### Calculated maximum zone-centre phonon frequency without LO shift, volume per atom and transverse speed of sound of crystals that contain nickel

Each row holds one of 16 crystals that contain nickel, together with its maximum zone-centre phonon frequency without LO shift, volume per atom and transverse speed of sound. The values come from PET-OMat-S calculations run in UPET 0.3.1.

| crystal | max. phonon at Γ, no LO shift (cm⁻¹) | volume per atom (Å³) | transverse speed of sound (km/s) |
|---|---|---|---|
| MgNi2O3 (P-3m1) | 573 | 9.47 | 4.265 |
| Co5Ni4 (I4/mmm) | 265 | 10.78 | 3.272 |
| MnFeCo3Ni3 (P4mm) | 282 | 11.11 | 3.030 |
| MnFeNi6 (P4/mmm) | 283 | 11.15 | 3.284 |
| Ni2Cu5 (C2/m) | 266 | 11.43 | 2.632 |
| V3Ni4Si (Pm) | 361 | 11.84 | 2.629 |
| Mn2Ni4PdPt (Pmm2) | 264 | 12.59 | 2.757 |
| Fe2CoNiPd2 (Amm2) | 242 | 12.80 | 2.774 |
| NiRhRu2 (P3m1) | 272 | 13.24 | 3.215 |
| MnNi2Pt3Ru2 (Cmmm) | 224 | 13.63 | 2.552 |
| NiIr7 (C2/m) | 207 | 14.15 | 2.960 |
| Al5Ni (P2/m) | 378 | 14.90 | 3.100 |
| V2NiPdSi2 (R3m) | 331 | 15.07 | 1.778 |
| LiInCdNi (F-43m) | 348 | 16.23 | 2.208 |
| TmNiAs (half-Heusler) | 190 | 18.31 | 2.641 |
| NiSnTe2 (R-3m) | 167 | 24.32 | 1.756 |

At the top end of the transverse speed of sound range stands MgNi2O3 with 4.265 km/s. The bottom end is NiSnTe2 with 1.756 km/s. On the whole, transverse speed of sound and volume per atom move in opposite directions: where the transverse speed of sound is higher, the volume per atom tends to be smaller.

For Al5Ni and Ni2Cu5 the tendency is reversed: transverse speed of sound 3.100 km/s against 2.632 km/s, volume per atom 14.90 Å³ against 11.43 Å³, so Al5Ni has the higher transverse speed of sound but the larger volume per atom. NiIr7 and V3Ni4Si form a further exception. The transverse speed of sound of NiIr7, 2.960 km/s, is higher than the 2.629 km/s of V3Ni4Si, whereas the volume per atom of NiIr7, 14.15 Å³, is larger than the 11.84 Å³ of V3Ni4Si. With transverse speed of sound values of 1.778 km/s and 1.756 km/s, V2NiPdSi2 and NiSnTe2 are almost alike in this respect. Their volume per atom, however, differs clearly, at 15.07 Å³ and 24.32 Å³.